Crystals of space group P3m1: calculated mean nearest-neighbour distance, minimum direct gap and effective hole mass

Listed below are 7 crystals of space group P3m1 together with their mean nearest-neighbour distance, minimum direct gap and effective hole mass. These values were obtained from calculations with PBEsol performed in VASP 6.6.1. The mean atomic mass required no calculation of the crystal and was obtained from the formula alone.

| crystal | mean nearest-neighbour distance (Å) | minimum direct gap (eV) | mean atomic mass (u) | hole mass (mₑ) |
|---|---|---|---|---|
| CaBeSeS | 2.34 | 1.70 | 40.03 | 1.1 |
| CaZn2CdO4 | 2.04 | 0.82 | 43.41 | 1.6 |
| YGa3In2N6 | 2.00 | 0.56 | 50.98 | 0.4 |
| YGa7P8 | 2.38 | 1.09 | 51.55 | 0.3 |
| AlB2Sb2As | 2.24 | 1.21 | 61.17 | 0.2 |
| MgZn8CdSe10 | 2.46 | 0.93 | 72.47 | 0.4 |
| ZnCdSnTe3 | 2.78 | 1.06 | 113.22 | 0.4 |

Crystals with a higher mean atomic mass generally also had a larger mean nearest-neighbour distance. An exception to this tendency was YGa3In2N6: its mean atomic mass was higher than that of CaBeSeS (50.98 u against 40.03 u), yet its mean nearest-neighbour distance was smaller (2.00 Å against 2.34 Å). Among these crystals, YGa3In2N6 had the smallest mean nearest-neighbour distance (2.00 Å) and ZnCdSnTe3 the largest (2.78 Å).